### Calculated Young's modulus and formation energy of crystals that contain tin

For 11 crystals that contain tin, the Young's modulus and formation energy were calculated with PET-OMAD-S+D3(BJ) using UPET and are given below.

| crystal | structure | Young's modulus (GPa) | formation energy (eV/atom) |
|---|---|---|---|
| GeSn5C6 | P31m | 221.44 | 0.6567 |
| SiSnC2 | P6_3mc | 252.46 | 0.3589 |
| Si4SnC5 | R3m | 349.84 | 0.0013 |
| Si5SnC6 | Cm | 352.74 | -0.0648 |
| Si7SnC8 | R3m | 365.38 | -0.1113 |
| Si7SnC8 | Pm | 370.22 | -0.1203 |
| Zn2SiSnN4 | Pc | 215.49 | -0.5628 |
| Mg4SiSn3N8 | P3m1 | 139.19 | -0.5953 |
| Mg4Si3SnN8 | P3m1 | 198.56 | -0.8974 |
| Rb2GeSnBr6 | P4/mmm | 30.35 | -1.3448 |
| HfSnCl8 | P-1 | 20.02 | -1.4845 |

The formation energy ranges from -1.4845 eV/atom for HfSnCl8 to 0.6567 eV/atom for GeSn5C6. A higher Young's modulus is in general accompanied by a higher formation energy.

One departure is seen for Si7SnC8 (Pm), whose Young's modulus of 370.22 GPa is higher than the 221.44 GPa of GeSn5C6, while its formation energy of -0.1203 eV/atom is lower than the 0.6567 eV/atom of GeSn5C6. Averaged over the 6 crystals that contain carbon, the formation energy is 0.1201 eV/atom, compared with -0.9770 eV/atom for the rest of the table.